### Computed maximum shift of a host atom, outward shift of the neighbours and defect formation energy of silicon vacancies in crystals that contain tin

We calculated maximum shift of a host atom, outward shift of the neighbours and defect formation energy for 12 silicon vacancies in crystals that contain tin. The method was PBEsol and the program was VASP 6.6.1. The results are collected in the table below.

```
crystal    crystal structure                                                defect  max. shift of a host atom (Å)  mean outward shift of neighbours (Å)  defect formation energy (eV)
Si3SnC4                   Cm            Si vacancy (site 3 of 3), cell of 31 atoms                           0.84                                 0.474                           7.0
Si7SnC8                   Cm            Si vacancy (site 3 of 7), cell of 31 atoms                           0.78                                 0.430                           7.0
SiSn3C4                P-43m                          Si vacancy, cell of 31 atoms                           0.40                                 0.403                           8.3
Si6GeSn                   Pm            Si vacancy (site 2 of 6), cell of 31 atoms                           0.91                                 0.247                           1.9
Si5SnN8                   Pm            Si vacancy (site 2 of 5), cell of 27 atoms                           1.51                                −0.055                           7.2
Si11Sn                 P-4m2            Si vacancy (site 6 of 6), cell of 23 atoms                           1.02                                −0.158                           3.2
Si5Ge4Sn3               P3m1            Si vacancy (site 4 of 5), cell of 35 atoms                           0.44                                −0.172                           2.8
Si8GeSn3                P31m  Si vacancy (next to 1 Ge and 3 Sn), cell of 35 atoms                           0.41                                −0.368                           0.8
Si13Sn                   R3m          Si vacancy (site 12 of 13), cell of 41 atoms                           0.90                                −0.420                           3.3
Si4Ge3Sn                P3m1  Si vacancy (next to 1 Ge and 3 Si), cell of 31 atoms                           2.08                                −0.550                           0.6
Si5Sn                  P-3m1            Si vacancy (site 5 of 5), cell of 35 atoms                           1.99                                −0.571                           0.8
Si3Sn2C                 P3m1           Si vacancy (next to 4 Si), cell of 23 atoms                           2.00                                −0.581                           0.6
```

The defect formation energy and the outward shift of the neighbours tend to move together. A crystal with a higher defect formation energy usually has a larger outward shift of the neighbours as well. The Si vacancy in Si13Sn and the Si vacancy in Si6GeSn go against this tendency. The Si vacancy in Si13Sn has the higher defect formation energy of the two (3.3 eV and 1.9 eV), but its outward shift of the neighbours of −0.420 Å is smaller than that of the Si vacancy in Si6GeSn, which is 0.247 Å.

A further exception comes from the Si vacancy in SiSn3C4 and the Si vacancy in Si3SnC4. Here the Si vacancy in SiSn3C4 has a higher defect formation energy of 8.3 eV, while the Si vacancy in Si3SnC4 has 7.0 eV. Even so, the outward shift of the neighbours of the Si vacancy in SiSn3C4 is smaller: 0.403 Å against 0.474 Å. The Si vacancy in Si3SnC4 has the largest outward shift of the neighbours in the table, 0.474 Å. At the other end, the Si vacancy in Si3Sn2C has the smallest outward shift of the neighbours, −0.581 Å. It helps to look at a subset. Among the crystals, 4 contain carbon. Their mean outward shift of the neighbours is 0.181 Å, against −0.256 Å for the remaining ones.